### Mean nearest-neighbour distance, formation energy and density for a set of crystals of the Cu3Au type that contain tin

For 8 crystals of the Cu3Au type that contain tin, the table gives the mean nearest-neighbour distance, formation energy and density as calculated with PBEsol. The calculations were run in the unnamed plane-wave code. I added the mean atomic mass for comparison. It comes from the formula, not from the calculations.

| crystal | mean nearest-neighbour distance (Å) | formation energy (eV/atom) | density (g/cm³) | mean atomic mass (u) |
|---|---|---|---|---|
| Pt3Sn | 2.83 | -0.40 | 18.18 | 175.99 |
| AuSn3 | 3.22 | 0.00 | 9.70 | 138.28 |
| EuSn3 | 3.31 | -0.60 | 8.21 | 127.02 |
| BaSn3 | 3.45 | -0.47 | 7.03 | 123.37 |
| YSn3 | 3.28 | -0.52 | 7.37 | 111.26 |
| Pd3Sn | 2.81 | -0.54 | 11.58 | 109.49 |
| CaSn3 | 3.32 | -0.46 | 6.38 | 99.05 |
| MgSn3 | 3.28 | -0.08 | 6.32 | 95.11 |

There is a general tendency for the density to fall as the mean nearest-neighbour distance rises, though not in every case. BaSn3 and MgSn3 go against this. The mean nearest-neighbour distance of BaSn3 is larger (3.45 Å against 3.28 Å), but its density is higher than that of MgSn3 (7.03 g/cm³ against 6.32 g/cm³). The mean nearest-neighbour distance ranges from 2.81 Å for Pd3Sn to 3.45 Å for BaSn3.